## Results for films that contain manganese: net spin moment per atom, density of states near the Fermi level, work function and mean nearest-neighbour distance

Each of the 10 films that contain manganese below was calculated with LDA in VASP, and the table gives the resulting net spin moment per atom, density of states near the Fermi level, work function and mean nearest-neighbour distance.

| crystal | crystal structure | film | net moment per atom (μB) | DOS within 0.2 eV of the Fermi level (states/eV per atom) | work function (eV) | mean nearest-neighbour distance (Å) |
|---|---|---|---|---|---|---|
| MnNiP(010) | Pnma | 5.2 Å | 0.784 | 0.91 | 5.02 | 2.215 |
| MnSi(001) | P2_13 | 6.7 Å | 0.756 | 0.79 | 4.63 | 2.303 |
| MnNi2Cu(001) | – | 8 Å, Mn at the surface | 0.984 | 1.13 | 4.42 | 2.378 |
| MnNi2Sb(110) | Heusler | 8.3 Å | 0.955 | 0.62 | 4.69 | 2.461 |
| MnSe(001) | – | 10 Å, Mn at the surface | 1.922 | 0.88 | 4.40 | 2.482 |
| MnRh(110) | CsCl type | 16.7 Å | 1.925 | 1.00 | 5.01 | 2.523 |
| Mn5Al2Ga3(110) | – | 9 Å, Al at the surface | 1.110 | 0.68 | 4.63 | 2.525 |
| MnGa(110) | – | 9 Å, Ga at the surface | 1.141 | 0.66 | 4.67 | 2.530 |
| Mn5Ga3Sn2(110) | – | 9 Å, Sn at the surface | 1.185 | 0.62 | 4.38 | 2.542 |
| MnZnSe2(001) | – | 10 Å, Zn at the surface | 1.014 | 0.49 | 4.54 | 2.546 |

Crystals with a higher density of states near the Fermi level mostly have a smaller mean nearest-neighbour distance, though not in every case. MnRh(110) and MnSi(001) go the other way. Although the density of states near the Fermi level of MnRh(110) is higher (1.00 states/eV per atom versus 0.79 states/eV per atom), its mean nearest-neighbour distance of 2.523 Å is larger than the 2.303 Å found for MnSi(001). The mean density of states near the Fermi level is 0.65 states/eV per atom for the 3 crystals that contain gallium and 0.83 states/eV per atom for those that do not.